**Computed volume per atom, formation energy and elastic constant C11 of crystals of space group P4/nmm that contain antimony**

Here we look at 17 crystals of space group P4/nmm that contain antimony. For each one the table gives volume per atom, formation energy and elastic constant C11, calculated with PBEsol using VASP 6.6.1.

```
crystal  volume per atom (Å³)  formation energy (eV/atom)  C11 (GPa)
Co2Sb                    13.8                      0.0238        186
Cu2Sb                    15.8                     −0.0041        163
CaZnSbF                  19.5                     −1.7223        120
LaCuSb2                  24.0                     −0.7581        129
CaLiSb                   24.4                     −0.9428         87
LaAuSb2                  25.3                     −0.8081        126
LaAgSb2                  25.5                     −0.7774        121
NaCdSb                   26.8                     −0.3024         68
NaMgSb                   27.0                     −0.5064         65
KMgSb                    31.3                     −0.5898         56
NaSnSb                   32.4                     −0.1291         39
NaPbSb                   33.0                     −0.1317         24
RbCdSb                   33.2                     −0.3845         48
RbMgSb                   33.3                     −0.5817         52
NaCaSb                   33.9                     −0.6663         37
CsCdSb                   35.4                     −0.4086         42
CsMgSb                   35.4                     −0.6045         47
```

For most crystals here, the elastic constant C11 and the volume per atom change in opposite directions. A higher elastic constant C11 usually comes with a smaller volume per atom. The tendency does not hold everywhere. Take CsMgSb and NaPbSb. The elastic constant C11 of CsMgSb is 47 GPa and that of NaPbSb is 24 GPa, so CsMgSb has the higher elastic constant C11. Even so, the volume per atom of CsMgSb is larger than that of NaPbSb, 35.4 Å³ compared with 33.0 Å³.

Another exception is RbMgSb compared with NaSnSb. RbMgSb has the higher elastic constant C11, 52 GPa against 39 GPa. Yet its volume per atom is larger, 33.3 Å³ compared with 32.4 Å³. For the elastic constant C11, the two ends of the range are Co2Sb and NaPbSb. Co2Sb sits at the top with 186 GPa, and NaPbSb sits at the bottom with 24 GPa.